Surface energy, density of states near the Fermi level, mean nearest-neighbour distance and work function of films with (001) faces

We calculated the surface energy, density of states near the Fermi level, mean nearest-neighbour distance and work function of 15 films with (001) faces with PBE. The calculations were run in VASP 6.6.1. The results are in the table.

| crystal | crystal structure | film | surface energy (J/m²) | DOS within 0.2 eV of the Fermi level (states/eV per atom) | mean nearest-neighbour distance (Å) | work function (eV) |
|---|---|---|---|---|---|---|
| AuSb2(001) | Pa-3 | 6.8 Å | 0.4 | 0.653 | 2.75 | 4.53 |
| TiAl2(001) | I4_1/amd | 12.0 Å | 1.6 | 0.489 | 2.73 | 4.25 |
| Ni3CuSn2(001) | Immm | 12.8 Å | 0.8 | 0.748 | 2.54 | 4.41 |
| W2MoSi6(001) | C2/m | 8.9 Å | 2.7 | 0.490 | 2.53 | 4.08 |
| LaNiSi2(001) | Cmcm | 8.2 Å | 1.3 | 0.622 | 2.53 | 3.80 |
| Fe2Ni3(001) | Immm | 19.0 Å | 2.3 | 0.950 | 2.47 | 4.44 |
| Co3Ir2(001) | Immm | 19.4 Å | 2.7 | 1.401 | 2.47 | 4.87 |
| AlCo2Cu2(001) | I4/mmm | 7.3 Å | 1.5 | 1.232 | 2.46 | 4.44 |
| PdSi(001) | Pnma | 6.2 Å | 1.5 | 0.470 | 2.43 | 4.53 |
| MnFe2(001) | Fmmm | 18.1 Å | 2.5 | 1.205 | 2.42 | 4.80 |
| KNiS2(001) | C2/c | 5.1 Å | 0.4 | 1.447 | 2.36 | 4.76 |
| GaW4S8(001) | F-43m | 4.9 Å | 0.4 | 0.403 | 2.34 | 4.37 |
| ZrN(001) | rock salt | 4.6 Å | 1.4 | 0.491 | 2.24 | 2.58 |
| MnO(001) | rock salt | 6.7 Å | 0.5 | 0.322 | 2.22 | 3.13 |
| Fe4B3(001) | C2/c | 11.2 Å | 3.3 | 0.639 | 1.94 | 4.49 |

In most cases, a larger work function goes with a higher density of states near the Fermi level. There may be exceptions. PdSi(001) and Ni3CuSn2(001) go against this trend. The work function of PdSi(001) is larger (4.53 eV against 4.41 eV). But its density of states near the Fermi level is lower (0.470 states/eV per atom against 0.748 states/eV per atom). GaW4S8(001) and ZrN(001) are also an exception. GaW4S8(001) has the larger work function (4.37 eV against 2.58 eV), but its density of states near the Fermi level is lower (0.403 states/eV per atom against 0.491 states/eV per atom). The work function of Fe2Ni3(001) (4.44 eV) is close to that of GaW4S8(001) (4.37 eV). The density of states near the Fermi level is not close, though. It is 0.950 states/eV per atom for Fe2Ni3(001) and 0.403 states/eV per atom for GaW4S8(001).